Calculations with PBEsol in VASP provided the gap between filled and empty levels and maximum shift of a host atom of 13 sulfur vacancies, which are listed in the table below.

| crystal | crystal structure | defect | gap between filled and empty levels (eV) | max. shift of a host atom (Å) |
|---|---|---|---|---|
| Al2CdS4 | I-4 | S vacancy, cell of 34 atoms | 2.2 | 0.810 |
| MgZnCd2S4 | P3m1 | S vacancy (next to 1 Cd and 3 Zn), cell of 31 atoms | 1.4 | 0.833 |
| AlTlSeS | R3m | S vacancy, cell of 27 atoms | 0.0 | 0.329 |
| Mg2ZnCdS4 | R3m | S vacancy (next to 3 Mg and 1 Zn), cell of 31 atoms | 1.5 | 0.522 |
| PbSnS2 | Pmmm | S vacancy (next to 6 Sn), cell of 23 atoms | 0.0 | 0.130 |
| ZnS | R3m | S vacancy (site 4 of 7), cell of 41 atoms | 2.0 | 0.585 |
| CdZnS2 | R3m | S vacancy (next to 1 Cd and 3 Zn), cell of 27 atoms | 1.7 | 1.058 |
| MgZn2S3 | P3m1 | S vacancy (site 1 of 6), cell of 35 atoms | 1.9 | 0.486 |
| MnS | R-3m | S vacancy, cell of 27 atoms | 0.4 | 0.656 |
| Pb5Se3S2 | C2/m | S vacancy, cell of 29 atoms | 0.2 | 0.092 |
| Mg4CdS5 | R3m | S vacancy (site 4 of 5), cell of 29 atoms | 2.2 | 0.761 |
| MgPb3S4 | R-3m | S vacancy (next to 6 Pb), cell of 31 atoms | 0.3 | 0.096 |
| Hf2Sn2SeS7 | Cm | S vacancy (site 3 of 5), cell of 23 atoms | 0.4 | 0.471 |

Of the crystals in the table, 3 contain lead. Their mean gap between filled and empty levels is 0.2 eV, against 1.4 eV for the others. For most pairs of crystals, the one with the larger gap between filled and empty levels also has the larger maximum shift of a host atom. The comparison of the S vacancy in ZnS with the S vacancy in MgZnCd2S4 departs from the trend: the gap between filled and empty levels is 2.0 eV for the S vacancy in ZnS and 1.4 eV for the S vacancy in MgZnCd2S4, but the maximum shift of a host atom is 0.585 Å and 0.833 Å, so the S vacancy in ZnS has the smaller value.